### Table of maximum gap near the Fermi level, change in volume per atom and maximum atomic spin moment for point defects in crystals that contain zinc

This memo reports maximum gap near the Fermi level, change in volume per atom and maximum atomic spin moment for 10 point defects in crystals that contain zinc. All values come from r2SCAN calculations in the unnamed code.

| crystal | crystal structure | defect | max. gap near the Fermi level (eV) | change in volume (%) | max. spin moment of an atom (μB) |
|---|---|---|---|---|---|
| Mg2ZnSe2S | Cmc2_1 | Cu-doped, cell of 48 atoms | 2.59 | −0.21 | 0.429 |
| InGaZnO4 | R3m | Ag-doped, cell of 28 atoms | 0.61 | −0.12 | 0.749 |
| ZnSiN2 | Pna2_1 | Sb-doped, cell of 32 atoms | 2.10 | 4.06 | 0.200 |
| ZnSiO3 | Imm2 | 5.56% N | 1.68 | 0.71 | 0.535 |
| MgZnO2 | Pmn2_1 | Ag-doped, cell of 32 atoms | 1.62 | 2.00 | 0.319 |
| Zn4CdTe4Se | Imm2 | Sb-doped, cell of 50 atoms | 0.84 | 0.93 | 0.336 |
| ZnAg2SnS4 | Pmn2_1 | As-doped, cell of 32 atoms | 0.51 | 0.85 | 0.228 |
| ZnAl2O4 | spinel | Ag-doped, cell of 56 atoms | 3.79 | 1.43 | 0.390 |
| ZnS | wurtzite | 25% Cr | 0.23 | 1.53 | 3.521 |
| ZnCu2GeS4 | I-42m | 3.12% Cl | 0.34 | 0.88 | 0.197 |

Ag-doped ZnAl2O4 tops the table in maximum gap near the Fermi level with 3.79 eV. ZnS with 25% Cr sits at the bottom with 0.23 eV. In this set the maximum gap near the Fermi level does not follow the maximum atomic spin moment in any clear way. Sb-doped ZnSiN2 and ZnCu2GeS4 with 3.12% Cl have nearly the same maximum atomic spin moment, 0.200 μB and 0.197 μB, but clearly different maximum gaps near the Fermi level, 2.10 eV and 0.34 eV.